Using PBE+D3(BJ) calculations run in VASP, the maximum shift of a host atom and outward shift of the neighbours were determined for 6 point defects in crystals that contain selenium. The results are shown below.

| crystal | crystal structure | defect | max. shift of a host atom (Å) | mean outward shift of neighbours (Å) |
|---|---|---|---|---|
| Sb2Se3 | R-3m | Se vacancy (6-fold site), cell of 34 atoms | 0.158 | −0.14 |
| Hf3TiSe8 | P2/m | Se vacancy (site 2 of 4), cell of 23 atoms | 0.058 | 0.04 |
| ZrSe3 | P2_1/m | Se vacancy (site 2 of 3), cell of 31 atoms | 1.098 | −1.10 |
| Nb3WSeS7 | P3m1 | S vacancy (site 6 of 7), cell of 35 atoms | 0.081 | 0.02 |
| NaSbTeSe | Pmn2_1 | Na vacancy, cell of 31 atoms | 0.086 | 0.01 |
| Sb3AsTe3Se3 | Cm | As-on-Sb antisite (site 3 of 3), cell of 30 atoms | 0.115 | −0.09 |

A crystal that stands first when the table is sorted by maximum shift of a host atom stands last when it is sorted by outward shift of the neighbours, and the same reversal holds for every other position. The maximum shift of a host atom ranges from 0.058 Å for the Se vacancy in Hf3TiSe8 to 1.098 Å for the Se vacancy in ZrSe3.